The table lists the Young's modulus and bulk modulus of 8 crystals of space group Pm, calculated with MACE-MPA-0 in MACE 0.3.16.

| crystal | Young's modulus (GPa) | bulk modulus (GPa) |
|---|---|---|
| Ga4Te2SeS | 36.31 | 34 |
| Si3Ge3Sn2 | 80.42 | 64 |
| FeCo2NiPd4 | 189.47 | 176 |
| YAl3O6 | 137.55 | 119 |
| Zn2CdCoO4 | 84.94 | 115 |
| Co2PdPtSi2Ge2 | 176.88 | 161 |
| Ti7PdSi8 | 169.18 | 135 |
| AlGa5Sb3N3 | 28.81 | 23 |

FeCo2NiPd4 has the highest Young's modulus in the table (189.47 GPa), and AlGa5Sb3N3 has the lowest Young's modulus (28.81 GPa). The ranking by bulk modulus coincides with the ranking by Young's modulus without exception.